# Data memo: mean nearest-neighbour distance and surface energy of films that contain zinc

Scope: 8 films that contain zinc. Quantities: mean nearest-neighbour distance and surface energy. Method: PET-OMat-S, run in UPET 0.3.1.

| crystal | crystal structure | film | mean nearest-neighbour distance (Å) | surface energy (J/m²) |
|---|---|---|---|---|
| ZnNi(110) | P4/mmm | 9.4 Å | 2.4866 | 1.59 |
| MgZn2N2(11-20) | P-3m1 | 8.3 Å | 2.0652 | 1.54 |
| ZnCo(10-10) | NiAs type | 4.5 Å | 2.3899 | 1.12 |
| MgZn(100) | Pmmn | 6.2 Å | 2.7262 | 0.59 |
| LiZn(110) | CsCl type | 12.9 Å | 2.6894 | 0.58 |
| ZnGeAs2(110) | I-42d | 6.1 Å | 2.4431 | 0.57 |
| ZnSe(11-20) | wurtzite | 7.9 Å | 2.4250 | 0.26 |
| ZnHgS2(11-20) | P3m1 | 3.9 Å | 2.3295 | 0.15 |

ZnNi(110) has the highest surface energy in the table, 1.59 J/m², and ZnHgS2(11-20) the lowest, 0.15 J/m². For these crystals, the surface energy is not a useful indicator of the mean nearest-neighbour distance.